Crystals of three elements: longitudinal speed of sound, density, bulk modulus and minimum optical phonon frequency

The table lists the longitudinal speed of sound, density, bulk modulus and minimum optical phonon frequency of 11 crystals of three elements, calculated with PET-OMAD-S in UPET 0.3.1.

| crystal | structure | longitudinal speed of sound (km/s) | density (g/cm³) | bulk modulus (GPa) | min. optical phonon at Γ (cm⁻¹) |
|---|---|---|---|---|---|
| B2PN | P-4m2 | 12.179 | 3.2 | 223.4 | 400 |
| VWN2 | Imm2 | 7.187 | 11.8 | 346.1 | 261 |
| ScNiSb | half-Heusler | 5.311 | 6.8 | 108.2 | 195 |
| HfSi5C6 | R3 | 8.575 | 4.9 | 194.3 | 132 |
| CdPdF6 | R-3 | 3.145 | 5.0 | 28.3 | 114 |
| Al2CdSe4 | spinel | 4.514 | 5.1 | 67.6 | 70 |
| In2Pt8Bi | P4/mmm | 3.730 | 17.6 | 178.6 | 45 |
| RbCdSb | P4/nmm | 2.579 | 5.4 | 20.4 | 38 |
| Cd2TeSe | I-42d | 3.307 | 5.8 | 45.2 | 35 |
| CaTa2O6 | P-31m | 5.051 | 7.0 | 108.9 | 27 |
| Ge3TeSe2 | P2/m | 4.090 | 6.1 | 60.6 | -96 |

Crystals with a higher bulk modulus tend to have a higher longitudinal speed of sound as well. The trend does not hold for In2Pt8Bi compared with ScNiSb. With a bulk modulus of 178.6 GPa against 108.2 GPa, In2Pt8Bi still has the lower longitudinal speed of sound, 3.730 km/s against 5.311 km/s. The highest longitudinal speed of sound belongs to B2PN and the lowest longitudinal speed of sound to RbCdSb. Crystals that contain cadmium, 4 in total, average 3.386 km/s in longitudinal speed of sound. The remaining crystals average 6.589 km/s.

In the phonon table, a negative frequency stands for an imaginary one, which means that the structure is not stable in this form.